The table below lists the mean nearest-neighbour distance and density of 8 crystals of space group P4/mmm, all calculated with TM in VASP.

| crystal | mean nearest-neighbour distance (Å) | density (g/cm³) |
|---|---|---|
| ZrTiPb2O6 | 2.1530 | 8.0 |
| LuAl2InO6 | 1.9838 | 7.4 |
| MnFe | 2.4380 | 9.0 |
| AgPd2Sn | 2.8133 | 11.1 |
| Sr2ZrTiO6 | 2.1481 | 5.1 |
| ZnCo2Si | 2.3717 | 8.1 |
| HfInN2 | 2.2954 | 10.8 |
| ZrNbN2 | 2.2453 | 7.8 |

A higher density generally goes with a larger mean nearest-neighbour distance here, although individual crystals may not follow it. The rule does not hold for every pair. ZrTiPb2O6 has a higher density than ZrNbN2 (8.0 g/cm³ against 7.8 g/cm³), yet a smaller mean nearest-neighbour distance (2.1530 Å against 2.2453 Å).

Those that contain oxygen, 3 in all, reach a mean density of 6.8 g/cm³, while the remaining crystals average 9.4 g/cm³. At the top stands AgPd2Sn, whose density of 11.1 g/cm³ is the highest in the table. At the other end lies Sr2ZrTiO6, at 5.1 g/cm³.